## Computed values of product of resistivity and mean free path and basal-plane Drude plasma energy for crystals of space group P4/mmm

Calculations with r2SCAN in VASP were carried out for 11 crystals of space group P4/mmm, and the resulting product of resistivity and mean free path and basal-plane Drude plasma energy are tabulated below. The mean atomic mass is not a result of the calculations but follows directly from the chemical formula.

\begin{tabular}{lrrr}
\hline
crystal & resistivity × mean free path (×10⁻¹⁶ Ω m²) & mean atomic mass (u) & basal-plane Drude plasma energy (eV) \\
\hline
RhIr & 3.672 & 147.6 & 9.94 \\
Zn2CdCu & 11.031 & 76.7 & 8.60 \\
AlAg & 8.699 & 67.4 & 8.22 \\
AgAu2Sn & 12.092 & 155.1 & 6.98 \\
Pt4SiGe & 11.477 & 146.8 & 5.92 \\
Pd4SiGe & 11.000 & 87.7 & 5.74 \\
TiNb2Ru3 & 7.758 & 89.5 & 5.43 \\
Al2CuIr & 13.098 & 77.4 & 5.12 \\
In2CuIr & 13.038 & 121.4 & 4.87 \\
TaAl & 12.862 & 104.0 & 4.84 \\
Sc2GaAg & 12.441 & 66.9 & 4.33 \\
\hline
\end{tabular}

At one end of the range lies RhIr, whose basal-plane Drude plasma energy of 9.94 eV is the highest in the table. At the other end lies Sc2GaAg, with 4.33 eV. Crystals with a larger product of resistivity and mean free path are generally found to have a lower basal-plane Drude plasma energy, although the trend is not followed in every case. The trend does not hold for Zn2CdCu and TiNb2Ru3: although Zn2CdCu has the larger product of resistivity and mean free path of the two (11.031 ×10⁻¹⁶ Ω m² against 7.758 ×10⁻¹⁶ Ω m²), its basal-plane Drude plasma energy of 8.60 eV is higher than the 5.43 eV of TiNb2Ru3. Another case of this kind is found when Al2CuIr is compared with Sc2GaAg. The larger product of resistivity and mean free path belongs to Al2CuIr (13.098 ×10⁻¹⁶ Ω m² versus 12.441 ×10⁻¹⁶ Ω m²), but a basal-plane Drude plasma energy of 5.12 eV is obtained for it, which is higher than the 4.33 eV of Sc2GaAg.